**Formation energy and minimum direct gap across a set of crystals that contain hafnium**

The following table summarises calculated formation energy and minimum direct gap for 14 crystals that contain hafnium, obtained with PBE+D3(BJ) in VASP. Of the quantities in the table, the mean atomic mass is the one that follows from the formula rather than from a calculation.

| crystal | structure | formation energy (eV/atom) | minimum direct gap (eV) | mean atomic mass (u) |
|---|---|---|---|---|
| ZrHfN2Cl2 | R3m | −1.97 | 2.3 | 61.44 |
| Hf2BrN2Cl | Pmm2 | −1.90 | 2.1 | 83.39 |
| ZrHfS4 | P2/m | −1.68 | 0.9 | 66.33 |
| Hf3SeS5 | R3 | −1.64 | 1.4 | 86.08 |
| Hf3SeS5 | P31m | −1.64 | 1.5 | 86.08 |
| ZrHfSe2S2 | P3m1 | −1.51 | 1.2 | 81.96 |
| Zr2Hf2SnS10 | P-3m1 | −1.45 | 1.5 | 65.25 |
| Zr2HfSnS8 | Cm | −1.36 | 0.8 | 61.34 |
| Hf2TiSnS8 | Pm | −1.29 | 0.6 | 65.00 |
| HfTiS6 | Pm | −1.24 | 0.6 | 52.34 |
| Hf3PtSe5S3 | P3m1 | −1.22 | 1.0 | 101.80 |
| HfTiI8 | P2 | −1.14 | 1.1 | 124.16 |
| HfPt2S6 | C2/m | −0.82 | 1.1 | 84.56 |
| HfGeSn3Se5S5 | P3m1 | −0.59 | 0.4 | 77.49 |

On the whole, the minimum direct gap runs against the formation energy, with crystals of higher formation energy mostly showing a smaller minimum direct gap. Comparing Zr2Hf2SnS10 with ZrHfS4 shows a departure from the tendency: Zr2Hf2SnS10 has the higher formation energy (−1.45 eV/atom versus −1.68 eV/atom) but the larger minimum direct gap (1.5 eV versus 0.9 eV). Averaged over the 11 crystals that contain sulfur, the formation energy is −1.31 eV/atom, compared with −1.67 eV/atom for the others.